Computed density of states near the Fermi level, work function and surface energy across films with (001) faces that contain silver

For 6 films with (001) faces that contain silver, the density of states near the Fermi level, work function and surface energy were calculated with r2SCAN using the unnamed plane-wave code, and the results are given below.

```
crystal       crystal structure    film  DOS within 0.2 eV of the Fermi level (states/eV per atom)  work function (eV)  surface energy (J/m²)
Ag(001)                     fcc  12.2 Å                                                      0.255               4.186                    1.0
ZrAg(001)                P4/nmm   6.5 Å                                                      1.983               3.900                    2.6
Zr2Ag(001)               I4/mmm   6.0 Å                                                      1.788               3.657                    2.5
CuAgSn(001)              I4/mmm  19.2 Å                                                      0.298               4.431                    0.5
Cu2AgSn(001)               Cmcm   4.4 Å                                                      0.495               4.438                    0.9
Al5Ag(001)                 P2/m  13.9 Å                                                      0.405               4.101                    0.9
```

The surface energy generally runs against the work function: a larger work function mostly comes with a lower surface energy. Against this tendency, Ag(001) combines a larger work function than Al5Ag(001) (4.186 eV against 4.101 eV) with a surface energy that is higher (1.0 J/m² against 0.9 J/m²). The work function ranges from 3.657 eV for Zr2Ag(001) to 4.438 eV for Cu2AgSn(001).